### Worked example with niobium-doped crystals: density of states near the Fermi level, distance to the site's neighbours and substitution energy

Here we look at 9 niobium-doped crystals. For each one, the table gives the density of states near the Fermi level, distance to the site's neighbours and substitution energy as calculated with PBEsol using VASP 6.6.1.

| crystal | crystal structure | defect | DOS within 0.4 eV of the Fermi level (states/eV per atom) | mean distance to neighbours (Å) | substitution energy (eV) |
|---|---|---|---|---|---|
| ZrCo2Si2 | I4/mmm | Nb-doped, cell of 25 atoms | 0.6 | 2.931 | 1.32 |
| ScNi2 | cubic Laves | Nb-doped, cell of 24 atoms | 0.9 | 2.825 | 1.23 |
| TiNiSi2 | P4/mmm | Nb-doped, cell of 32 atoms | 0.5 | 2.650 | 0.62 |
| HfTaC2 | R-3m | Nb-doped, cell of 28 atoms | 0.3 | 2.242 | 0.14 |
| Ta3WMo3 | R3m | Nb-doped, −2.25% biaxial strain in the (0001) plane, cell of 28 atoms | 0.5 | 2.927 | 0.13 |
| Fe | bcc | Nb-doped, cell of 32 atoms | 0.9 | 2.484 | −0.13 |
| Ta5Si3 | P6_3/mcm | Nb-doped, cell of 32 atoms | 0.6 | 2.628 | −0.17 |
| TiMoC2 | R-3m | Nb-doped, cell of 28 atoms | 0.3 | 2.179 | −1.10 |
| IrO2 | Pa-3 | Nb-doped, cell of 24 atoms | 0.5 | 2.023 | −5.69 |

One trend stands out: when the distance to the site's neighbours is larger, the substitution energy is in most cases higher too. Looking closely, Nb-doped Ta3WMo3 and Nb-doped TiNiSi2 do not fit the pattern. The distance to the site's neighbours is 2.927 Å for Nb-doped Ta3WMo3 and 2.650 Å for Nb-doped TiNiSi2, while the substitution energy is 0.13 eV for Nb-doped Ta3WMo3 and 0.62 eV for Nb-doped TiNiSi2, so the substitution energy of Nb-doped Ta3WMo3 is lower. Likewise, comparing Nb-doped Ta5Si3 and Nb-doped HfTaC2 shows that the tendency does not always hold. The distance to the site's neighbours is larger for Nb-doped Ta5Si3 (2.628 Å) than for Nb-doped HfTaC2 (2.242 Å), but the substitution energy is lower for Nb-doped Ta5Si3 (−0.17 eV) than for Nb-doped HfTaC2 (0.14 eV). Among these crystals, Nb-doped ZrCo2Si2 has the highest substitution energy (1.32 eV). The lowest value, −5.69 eV, is found for Nb-doped IrO2.

The defects are neutral, and their energies are for atoms exchanged with the pure elements.